## Exercise: mean nearest-neighbour distance and surface energy for films with (11-20) faces that contain phosphorus

This exercise uses 10 films with (11-20) faces that contain phosphorus. Their mean nearest-neighbour distance and surface energy come from calculations with PET-MAD-S 1.6 in UPET 0.3.1.

| crystal | crystal structure | film | mean nearest-neighbour distance (Å) | surface energy (J/m²) |
|---|---|---|---|---|
| GaInP2(11-20) | R3m | 6.1 Å | 2.385 | 0.79 |
| AlBPN(11-20) | R3m | 9.5 Å | 1.722 | 1.54 |
| AlInSbP(11-20) | R3m | 4.3 Å | 2.437 | 0.53 |
| Ca2P(11-20) | R-3m | 18.7 Å | 2.790 | 0.82 |
| Al2AsP(11-20) | P3m1 | 4.0 Å | 2.322 | 0.69 |
| Al2GaAs2P(11-20) | P3m1 | 4.0 Å | 2.347 | 0.68 |
| InBP2(11-20) | R3m | 3.6 Å | 2.040 | 0.24 |
| Al2In3P5(11-20) | R3m | 6.1 Å | 2.429 | 0.84 |
| ZnSiP2(11-20) | R3m | 3.8 Å | 2.188 | 0.60 |
| GaInAsP(11-20) | P3m1 | 4.1 Å | 2.382 | 0.53 |

In this table, knowing the surface energy does not tell us much about the mean nearest-neighbour distance. The surface energy ranges from 0.24 J/m² for InBP2(11-20) to 1.54 J/m² for AlBPN(11-20).